Below are the effective electron mass and band gap of 11 crystals of space group C2. The calculations used PBE as implemented in VASP. All structures had been relaxed beforehand with PBEsol. Mean atomic masses need no calculation of the kind above. They are read off the chemical formula.

```
crystal       electron mass (mₑ)  mean atomic mass (u)  band gap (eV)
Si3CO8                      0.53                 18.69            5.9
ZrSi2GeO8                   0.69                 29.00            4.5
Ge3CO8                      0.50                 29.82            3.5
SnSiO4                      0.62                 35.13            2.6
Si2GePbO8                   0.78                 38.67            2.0
Sn3CO8                      0.33                 41.34            1.1
Al6SbAs2P3                  0.29                 43.87            1.0
Cs2Ag2SiGeO6                0.42                 56.52            1.6
NbVAg6O8                    1.54                 57.44            1.0
LiAgP2Se6                   0.54                 65.06            0.6
Tl3Cu5O4                    1.11                 82.91            0.8
```

Sorting the rows by effective electron mass leaves the mean atomic mass without any recognisable pattern. In the series Si3CO8 0.53 mₑ, Ge3CO8 0.50 mₑ, Sn3CO8 0.33 mₑ, one element moves down its group and the effective electron mass falls at each step.